Computed minimum direct gaps of crystals of space group Pmm2

Calculated values of minimum direct gaps follow for 7 crystals of space group Pmm2. Method: r2SCAN+rVV10. Program: VASP 6.6.1. Geometry relaxation was done with a different method, rVV10, before these calculations. The calculations do not give the mean atomic mass. The formula fixes it.

| crystal | minimum direct gap (eV) | mean atomic mass (u) |
|---|---|---|
| ScTaPb2O6 | 3.1 | 73.63 |
| SrPbPI | 1.3 | 113.17 |
| TaPb2BiO6 | 1.9 | 90.03 |
| NbSn2BiO6 | 2.0 | 63.53 |
| Ba2NbBiO6 | 2.6 | 67.25 |
| SrPbPBr | 1.4 | 101.42 |
| LaTaPb2O6 | 2.3 | 83.03 |

- The minimum direct gap ranges from 1.3 eV for SrPbPI to 3.1 eV for ScTaPb2O6.
- The trend is negative. Crystals whose mean atomic mass is higher usually show a smaller minimum direct gap.
- ScTaPb2O6 and NbSn2BiO6 go against this. ScTaPb2O6 has the higher mean atomic mass (73.63 u against 63.53 u), yet its minimum direct gap is larger: 3.1 eV against 2.0 eV.